### Maximum zone-centre phonon frequency without LO shift, Poisson's ratio and volume per atom of crystals of space group Cm

Calculated values of maximum zone-centre phonon frequency without LO shift, Poisson's ratio and volume per atom for 11 crystals of space group Cm follow. Method: PET-OMat-S, program: UPET. The mean atomic mass is derived from the composition alone, not from the calculations.

<table>
<tr><th>crystal</th><th>mean atomic mass (u)</th><th>max. phonon at Γ, no LO shift (cm⁻¹)</th><th>Poisson's ratio</th><th>volume per atom (Å³)</th></tr>
<tr><td>HfNbAs4</td><td>95.2</td><td>242.8</td><td>0.26</td><td>19.4</td></tr>
<tr><td>Y2Sc2InN5</td><td>45.3</td><td>531.0</td><td>0.23</td><td>13.2</td></tr>
<tr><td>CoNi2PdSi8</td><td>42.3</td><td>391.0</td><td>0.38</td><td>13.8</td></tr>
<tr><td>GaIn5As6</td><td>91.1</td><td>221.1</td><td>0.27</td><td>28.6</td></tr>
<tr><td>In5Sb2AsP2</td><td>95.4</td><td>294.5</td><td>0.27</td><td>30.9</td></tr>
<tr><td>ZrNb2MoN4</td><td>53.6</td><td>537.3</td><td>0.26</td><td>11.2</td></tr>
<tr><td>Sc2Sn2Se5</td><td>80.2</td><td>230.5</td><td>0.27</td><td>26.7</td></tr>
<tr><td>Ta2CrW3C6</td><td>86.5</td><td>666.7</td><td>0.25</td><td>10.5</td></tr>
<tr><td>NbW3Si7Ge</td><td>76.1</td><td>412.9</td><td>0.20</td><td>14.2</td></tr>
<tr><td>MnCo2NiB2</td><td>42.2</td><td>530.5</td><td>0.29</td><td>8.9</td></tr>
<tr><td>NbBiSe4</td><td>103.0</td><td>248.5</td><td>0.32</td><td>29.0</td></tr>
</table>

Crystals with a higher maximum zone-centre phonon frequency without LO shift mostly have a smaller volume per atom. Compare In5Sb2AsP2 with Sc2Sn2Se5: maximum zone-centre phonon frequency without LO shift 294.5 cm⁻¹ and 230.5 cm⁻¹, volume per atom 30.9 Å³ and 26.7 Å³. Here the higher maximum zone-centre phonon frequency without LO shift comes with the larger volume per atom. The same holds for ZrNb2MoN4 and MnCo2NiB2. With 537.3 cm⁻¹, ZrNb2MoN4 has a higher maximum zone-centre phonon frequency without LO shift than MnCo2NiB2 at 530.5 cm⁻¹, but its volume per atom of 11.2 Å³ is larger than the value of 8.9 Å³ found for MnCo2NiB2. Ta2CrW3C6 has the highest maximum zone-centre phonon frequency without LO shift in the table, 666.7 cm⁻¹, and GaIn5As6 the lowest, 221.1 cm⁻¹. 3 entries contain arsenic. Their maximum zone-centre phonon frequency without LO shift averages 252.8 cm⁻¹, compared with 443.6 cm⁻¹ for the others.